Below are 8 crystals of space group P4/nmm. For each, density and lattice parameter a were computed with HISS in the unnamed code.

| crystal | density (g/cm³) | a (Å) |
|---|---|---|
| TiMo2N | 8.4 | 3.0592 |
| TiCu | 6.5 | 3.0949 |
| SrCuSeF | 5.6 | 4.0598 |
| TaPd | 14.7 | 3.2636 |
| TiTa2N | 12.5 | 3.1578 |
| Lu2BiN | 10.9 | 4.4406 |
| TiV2N | 6.0 | 3.0213 |
| NiSiGe | 6.4 | 3.8700 |

The lattice parameter a of Lu2BiN is the largest here, at 4.4406 Å. That of TiV2N is the smallest, at 3.0213 Å. Across these rows, density and lattice parameter a vary without a clear pattern. TiCu and NiSiGe match in density (6.5 g/cm³, 6.4 g/cm³) but not in lattice parameter a (3.0949 Å, 3.8700 Å).